Crystals that contain oxygen compared by net spin moment per atom and mean nearest-neighbour distance

Each of the 9 crystals that contain oxygen in the table has its net spin moment per atom and mean nearest-neighbour distance listed, as calculated with PBEsol in VASP.

| crystal | structure | net moment per atom (μB) | mean nearest-neighbour distance (Å) |
|---|---|---|---|
| Ce2BiO2 | I4/mmm | 0.21 | 2.54 |
| La2YTiO6 | P3m1 | 0.10 | 2.23 |
| Mg4CdCoO6 | P-3m1 | 0.25 | 2.12 |
| Ba2Ca2Fe3HgO8 | P4/mmm | 0.55 | 2.11 |
| Cd3CuSn2O8 | Pm | 0.07 | 2.10 |
| TaVO4 | Pmmm | 0.28 | 1.98 |
| CdCu5O6 | Cm | 0.07 | 1.94 |
| TiTaO4 | Cmc2_1 | 0.17 | 1.93 |
| VGeO4 | I4_1md | 0.17 | 1.89 |

We see no clear relation between the mean nearest-neighbour distance and the net spin moment per atom here. The mean nearest-neighbour distance hardly differs between Mg4CdCoO6 and Ba2Ca2Fe3HgO8, at 2.12 Å and 2.11 Å, while the net spin moment per atom is 0.25 μB for Mg4CdCoO6 and 0.55 μB for Ba2Ca2Fe3HgO8.